What follows are 7 films that contain tin with their band gap, ionisation energy and electron affinity. Every value comes from our own r2SCAN+rVV10 calculations in VASP. We did not relax the structures again here. They come from an earlier relaxation with r2SCAN.

```
crystal        crystal structure              film  band gap (eV)  ionisation energy (eV)  electron affinity (eV)
Sn3N4(0001)               P6_3/m             8.6 Å           0.30                     5.9                    5.65
SiSn(11-20)             wurtzite   6.3 Å, H-capped           2.21                     5.2                    3.00
SiGeSn(11-20)               P3m1   6.2 Å, H-capped           1.58                     4.8                    3.21
SnPb2Se3(100)               Immm             8.5 Å           1.12                     4.6                    3.52
Ge3Sn(11-20)                 R3m   8.3 Å, H-capped           1.02                     4.6                    3.55
GeSnN2(010)                 Ima2            11.5 Å           0.80                     4.5                    3.74
Ge2Sn(100)                  C2/m  18.9 Å, H-capped           0.21                     4.3                    4.14
```

Crystals with a larger band gap tend to have a smaller electron affinity, though this is a tendency and not a strict rule. For Sn3N4(0001) and Ge2Sn(100) the rule breaks down. The band gap is 0.30 eV for Sn3N4(0001) and 0.21 eV for Ge2Sn(100), while the electron affinity is 5.65 eV for Sn3N4(0001) and 4.14 eV for Ge2Sn(100), so the electron affinity of Sn3N4(0001) is larger. The band gap ranges from 0.21 eV for Ge2Sn(100) up to 2.21 eV for SiSn(11-20).